Using VASP 6.6.1 with PBE, we computed the density of states near the Fermi level, mean nearest-neighbour distance and surface energy of 11 films that contain palladium. The table summarizes the results.

```
crystal           crystal structure    film  DOS within 0.2 eV of the Fermi level (states/eV per atom)  mean nearest-neighbour distance (Å)  surface energy (J/m²)
PdSn(100)                      Pnma   6.2 Å                                                      0.548                               2.6774                  1.019
FePd(11-20)                    R-3m   8.1 Å                                                      0.888                               2.5601                  1.629
PdPtGe2(010)                 Pmc2_1  12.5 Å                                                      0.501                               2.4936                  1.498
Ni2Pd(10-10)              CdI2 type   9.1 Å                                                      1.631                               2.4572                  1.718
PdPtSi2(001)                 P2_1/m  18.2 Å                                                      0.359                               2.4423                  1.535
PdPtSi(110)            half-Heusler   8.1 Å                                                      0.465                               2.4398                  1.254
PdSi(010)                      Pnma   5.2 Å                                                      0.390                               2.4089                  1.229
NiPdGe(010)                    Amm2  16.6 Å                                                      0.360                               2.4075                  1.500
Ni3Pd2PtSi3(010)               Amm2  21.3 Å                                                      0.292                               2.3641                  1.644
NiPdSiGe(100)                Pmn2_1   8.4 Å                                                      0.444                               2.3548                  1.280
NiPdSi2(100)                 Pmn2_1   5.1 Å                                                      0.390                               2.3009                  1.398
```

As the mean nearest-neighbour distance rises, the density of states near the Fermi level mostly rises too, though not in every case. PdPtSi2(001) runs against this trend: its mean nearest-neighbour distance is larger than that of NiPdSiGe(100) (2.4423 Å against 2.3548 Å), yet its density of states near the Fermi level, at 0.359 states/eV per atom, is lower than the 0.444 states/eV per atom of NiPdSiGe(100). Mean density of states near the Fermi level: 0.390 states/eV per atom for the 6 crystals that contain silicon, 0.786 states/eV per atom for the others. For Ni2Pd(10-10) and PdPtSi2(001), the mean nearest-neighbour distance barely differs (2.4572 Å, 2.4423 Å), while the density of states near the Fermi level does (1.631 states/eV per atom, 0.359 states/eV per atom). The highest density of states near the Fermi level in the table belongs to Ni2Pd(10-10) (1.631 states/eV per atom), the lowest to Ni3Pd2PtSi3(010) (0.292 states/eV per atom).